Here we compare 7 crystals of space group Pn-3m. For each one the table gives the elastic constant C11, Young's modulus and elastic constant C12. The values come from PET-OMAD-S calculations in UPET 0.3.1.

\begin{tabular}{lrrr}
\hline
crystal & C11 (GPa) & Young's modulus (GPa) & C12 (GPa) \\
\hline
Mg3Bi2 & 59.7 & 50.19 & 26 \\
Na2O & 40.8 & 45.76 & 30 \\
Na2Se & 14.0 & 23.52 & 11 \\
Au2Se & 74.7 & 21.03 & 68 \\
Cu2O & 124.9 & 11.63 & 124 \\
Cd3Sb2 & 47.0 & 10.34 & 42 \\
Hg3As2 & 58.9 & 7.74 & 51 \\
\hline
\end{tabular}

At the top of the elastic constant C11 scale stands Cu2O, with 124.9 GPa. At the bottom stands Na2Se, with 14.0 GPa. The table shows a trend. The elastic constant C11 is usually higher in crystals whose elastic constant C12 is higher. An exception is Cd3Sb2 against Mg3Bi2. Its elastic constant C12 is higher (42 GPa against 26 GPa), yet its elastic constant C11 is lower (47.0 GPa against 59.7 GPa).